Below you will find 15 crystals that contain lead. Their shear modulus, longitudinal speed of sound, formation energy and density were calculated with PBEsol, and the unnamed code was the program used.

| crystal | structure | shear modulus (GPa) | longitudinal speed of sound (km/s) | formation energy (eV/atom) | density (g/cm³) |
|---|---|---|---|---|---|
| MgSnPbBr6 | P312 | 11 | 3.1 | -1.13 | 4.917 |
| MgTi2PbO6 | Pmm2 | 23 | 4.2 | -2.60 | 5.547 |
| CdPbAsP | Cc | 22 | 3.6 | 0.09 | 6.327 |
| Cd5PbS6 | C2/m | 34 | 4.4 | -0.56 | 6.468 |
| LiCuHgPbTe4 | I-4 | 11 | 2.7 | -0.22 | 6.513 |
| Sn3PbSe3S | P4/mmm | 31 | 3.9 | -0.46 | 6.604 |
| Ba2CaNb4PbO12 | I4/mmm | 72 | 6.5 | -2.70 | 6.825 |
| PbSb2O6 | R3 | 27 | 3.7 | -1.19 | 6.848 |
| SnPbSeS | R3m | 32 | 3.8 | -0.50 | 6.995 |
| Ti2SnPbO6 | P4/mmm | 96 | 6.7 | -2.32 | 7.193 |
| Pb2SeS | R-3m | 31 | 3.5 | -0.55 | 8.071 |
| Pb8Te4SeS3 | R-3m | 29 | 3.3 | -0.45 | 8.196 |
| SrHf2PbO6 | Imm2 | 81 | 5.5 | -3.00 | 9.103 |
| InRuPb | Imma | 38 | 3.8 | 0.23 | 10.581 |
| Co2SnPb3 | Fmm2 | 41 | 3.5 | 0.18 | 12.142 |

- Splitting the table into two groups helps. Those that contain oxygen, 5 crystals in all, average 60 GPa in shear modulus, compared with 28 GPa for the rest.
- One trend stands out: when the longitudinal speed of sound is higher, the shear modulus is in most cases higher too.
- Not every pair follows it. Compare MgTi2PbO6 and Co2SnPb3: the longitudinal speed of sound of MgTi2PbO6 is 4.2 km/s, that of Co2SnPb3 is 3.5 km/s, but for the shear modulus we find 23 GPa for MgTi2PbO6 and 41 GPa for Co2SnPb3, so the shear modulus of MgTi2PbO6 is lower.